**Volume per atom and density calculated for crystals that contain sodium**

We consider 11 crystals that contain sodium. Their volume per atom and density were calculated at the PBE level with VASP and are listed in the table.

```
crystal     structure  volume per atom (Å³)  density (g/cm³)
Rb3NaH          Pm-3m                  50.2             1.85
NaCl               P1                  23.4             2.08
NaF              Pmma                  12.8             2.71
NaZr        CsCl type                  24.4             3.89
Na2Zn2Sn       I4/mmm                  24.3             4.04
Na2Hf2Cd       I4/mmm                  37.5             4.56
Na3AuSb3        Pm-3m                  30.6             4.89
NaTi4Pd         F-43m                  18.0             4.93
NaSe7           Fm-3m                  20.8             5.75
NaRh               P1                  16.8             6.23
NaHf3NbBi3     P6/mmm                  26.1            10.18
```

The data give no clear sign that the density depends on the volume per atom. For a crystal, the density equals the mean atomic mass over the volume per atom. Taking the mass in u and the volume in Å³, the density in g/cm³ is 1.6605 times this ratio. The highest density in the table belongs to NaHf3NbBi3 (10.18 g/cm³), and the lowest to Rb3NaH (1.85 g/cm³).